**Mean nearest-neighbour distance and surface energy of films that contain oxygen**

This table gives calculated values of the mean nearest-neighbour distance and surface energy for 8 films that contain oxygen. All calculations were carried out with CHGNet 0.3.0 in the chgnet package.

```
crystal	crystal structure	film	mean nearest-neighbour distance (Å)	surface energy (J/m²)
NbO(110)	Pm-3m	9.9 Å	2.0288	1.4
ZrO2(110)	I4_1/amd	5.7 Å	1.9928	1.2
NaVO3(001)	C2/c	8.4 Å	1.8364	0.3
Sr2MgWO6(100)	I4/m	11.0 Å	2.0280	1.1
HfO2(001)	rutile	8.0 Å	2.0066	1.7
SnO2(110)	I4_1/amd	4.3 Å	1.9964	1.2
GeSnO4(100)	I-4m2	7.8 Å	1.9089	0.5
NaAlO2(11-20)	R-3m	4.3 Å	1.9594	1.2
```

Of the crystals in the table, NbO(110) has the largest mean nearest-neighbour distance (2.0288 Å) and NaVO3(001) the smallest mean nearest-neighbour distance (1.8364 Å). On the whole, the mean nearest-neighbour distance is larger where the surface energy is higher. Compare ZrO2(110) with Sr2MgWO6(100): ZrO2(110) has the higher surface energy (1.2 J/m² against 1.1 J/m²) but the smaller mean nearest-neighbour distance (1.9928 Å against 2.0280 Å).